## Crystals of two elements: volume per atom and formation energy

The volume per atom and formation energy in this table come from PBEsol calculations in VASP 6.6.1 and cover 12 crystals of two elements.

| crystal | structure | volume per atom (Å³) | formation energy (eV/atom) |
|---|---|---|---|
| AgPd | Pm | 15.477 | -0.04 |
| Os7Re | P-6m2 | 13.974 | -0.05 |
| AgSn | R-3m | 21.088 | 0.02 |
| FeRu | C2/m | 11.680 | 0.06 |
| Si7C9 | Pm | 9.984 | 0.39 |
| CdS | R3m | 24.812 | -0.62 |
| CoMo | CsCl type | 12.978 | 0.28 |
| Mn4Al3 | I4/mmm | 11.715 | -0.24 |
| Fe2N3 | P-3m1 | 8.083 | 0.05 |
| PbS2 | I4/mcm | 22.910 | -0.34 |
| TiW3 | C2/m | 15.591 | -0.08 |
| Rh3Se8 | R-3 | 19.048 | -0.44 |

The highest formation energy in the table belongs to Si7C9 (0.39 eV/atom), the lowest to CdS (-0.62 eV/atom). Where the formation energy is higher, the volume per atom is usually smaller. AgSn does not fit the trend. Compared with Mn4Al3, its formation energy is higher (0.02 eV/atom against -0.24 eV/atom), while its volume per atom is larger (21.088 Å³ against 11.715 Å³).